Crystals with the Heusler structure: calculated lattice parameter a and formation energy

Here we gather the calculated lattice parameter a and formation energy of 10 crystals with the Heusler structure. Every value was obtained with PET-MAD-S 1.6 using UPET 0.3.1.

```
crystal  a (Å)  formation energy (eV/atom)
KTl2Bi   8.118                     -0.2367
Li2CdPb  6.793                     -0.3062
ScInAu2  6.757                     -0.6778
Li2CdSn  6.653                     -0.3313
LiGa2Ge  6.558                      0.0362
CuAu2Sn  6.556                      0.0953
Li2CdGe  6.391                     -0.2605
LiPt2Sn  6.299                     -0.6073
LiPd2Sn  6.298                     -0.6511
NbAgRu2  6.225                      0.0924
```

Comparing the lattice parameter a with the formation energy across the table, we find no consistent pattern connecting them. Li2CdPb and ScInAu2 have nearly the same lattice parameter a, 6.793 Å and 6.757 Å, yet their formation energy differs clearly, at -0.3062 eV/atom and -0.6778 eV/atom respectively.